## Results for films that contain zinc: surface energy and work function

Listed below are the surface energy and work function of 8 films that contain zinc, as calculated with LDA using CP2K.

| crystal | crystal structure | film | surface energy (J/m²) | work function (eV) |
|---|---|---|---|---|
| ZnBi(001) | Pbca | 12.3 Å | 0.3 | 4.346 |
| ZnCoAsBr(11-20) | R3m | 3.5 Å | 0.5 | 4.703 |
| ZnCo2Ge(110) | Heusler | 4.0 Å | 1.8 | 4.884 |
| MgZn2CdO4(010) | Amm2 | 3.9 Å | 2.9 | 5.849 |
| ZnNi2Cu(110) | Heusler | 6.0 Å | 2.2 | 5.178 |
| Ca2ZnN2(100) | I4/mmm | 7.1 Å | 1.5 | 2.578 |
| ZnNiAs2Te2(100) | Pmn2_1 | 8.7 Å | 0.2 | 4.601 |
| ZnAg3(010) | C2/m | 8.5 Å | 1.3 | 4.647 |

With 5.849 eV, MgZn2CdO4(010) has the largest work function of all crystals in the table, whereas the work function of Ca2ZnN2(100) is smallest, at 2.578 eV. The surface energies and work functions in the table are broadly correlated: crystals with a higher surface energy mostly show a larger work function. One deviation from the trend is found when Ca2ZnN2(100) is compared with ZnCoAsBr(11-20): with a higher surface energy (1.5 J/m² against 0.5 J/m²), Ca2ZnN2(100) nevertheless has a work function that is smaller (2.578 eV against 4.703 eV).